### Crystals of space group P6_3/mmc that contain arsenic: lattice parameter a and minimum optical phonon frequency

We calculated the lattice parameter a and minimum optical phonon frequency for 6 crystals of space group P6_3/mmc that contain arsenic using LDA in SIESTA, and the results are gathered in the table.

```
crystal,a (Å),min. optical phonon at Γ (cm⁻¹)
BAs,3.37,22
SrRhAs,4.16,65
SrIrAs,4.17,55
SrIn2As2,4.21,30
Na3As,4.95,62
CaInAs,4.98,32
```

If you sort the entries by lattice parameter a, the minimum optical phonon frequency does not follow any clear pattern. The lattice parameter a barely separates SrRhAs from SrIn2As2, 4.16 Å against 4.21 Å, while the minimum optical phonon frequency does: 65 cm⁻¹ for SrRhAs and 30 cm⁻¹ for SrIn2As2.